Listed here are 9 crystals of space group C2/c together with their effective electron mass, volume per atom, effective hole mass and band gap. All values were obtained from PBE calculations carried out in VASP.

| crystal | electron mass (mₑ) | volume per atom (Å³) | hole mass (mₑ) | band gap (eV) |
|---|---|---|---|---|
| Mg3Sc2N4 | 0.356 | 12.774 | 0.52 | 1.799 |
| Ca3Al2N4 | 1.299 | 13.553 | 0.79 | 2.537 |
| Li5TiP3 | 0.633 | 16.628 | 1.05 | 0.670 |
| GeSnO3 | 0.397 | 15.420 | 1.27 | 1.387 |
| Ag3PO4 | 0.588 | 14.458 | 1.61 | 0.457 |
| AlAuO3 | 1.105 | 11.943 | 1.79 | 1.413 |
| TaNbH2O6 | 2.442 | 13.007 | 1.84 | 3.670 |
| Rb3GaP2 | 0.322 | 42.138 | 1.85 | 1.097 |
| MgH2SeO5 | 0.570 | 11.251 | 3.14 | 3.418 |

A larger volume per atom tends to go with a smaller band gap, although the relation is not strict. Against this tendency, the band gap of Ca3Al2N4 is larger than that of AlAuO3, 2.537 eV as opposed to 1.413 eV, even though Ca3Al2N4 has the larger volume per atom of the two (13.553 Å³ as opposed to 11.943 Å³). Similarly, Rb3GaP2 has a larger volume per atom than Ag3PO4 (42.138 Å³ and 14.458 Å³, respectively), whereas its band gap is larger, at 1.097 eV against 0.457 eV for Ag3PO4. For the 3 crystals that contain phosphorus, the mean volume per atom comes to 24.408 Å³, whereas the other crystals average 12.991 Å³. Of the crystals listed, Rb3GaP2 has the largest volume per atom, at 42.138 Å³, and MgH2SeO5 has the smallest, at 11.251 Å³.